**Calculated electron affinity and minimum direct gap of films with (100) faces**

Each of the 10 films with (100) faces in the table was calculated with LAK in VASP, and the columns give the resulting electron affinity and minimum direct gap. These calculations start from structures relaxed with another method, PBE.

| crystal | crystal structure | film | electron affinity (eV) | minimum direct gap (eV) |
|---|---|---|---|---|
| MgSiO3(100) | C2/m | 18.8 Å | 2.87 | 5.42 |
| Ga2In3As5(100) | I-4m2 | 8.5 Å | 3.91 | 1.26 |
| MgSiN2(100) | Pna2_1 | 13.3 Å | 2.39 | 2.68 |
| MgCd4TeS4(100) | I-4m2 | 8.6 Å | 3.92 | 1.55 |
| Pb3TeSe2(100) | Immm | 8.9 Å | 3.60 | 1.12 |
| Al3PN2(100) | Imm2 | 10.0 Å | 3.33 | 2.48 |
| SiO2(100) | Pna2_1 | 10.3 Å | 4.62 | 2.65 |
| Cd4HgS5(100) | I-4m2 | 6.3 Å | 4.25 | 1.85 |
| ZnSb(100) | Pbca | 9.4 Å | 3.83 | 1.24 |
| Pb6SeS5(100) | C2/m | 19.2 Å | 3.72 | 0.85 |

In this table, electron affinity and minimum direct gap show no clear relation. The largest minimum direct gap in the table belongs to MgSiO3(100) (5.42 eV), the smallest to Pb6SeS5(100) (0.85 eV).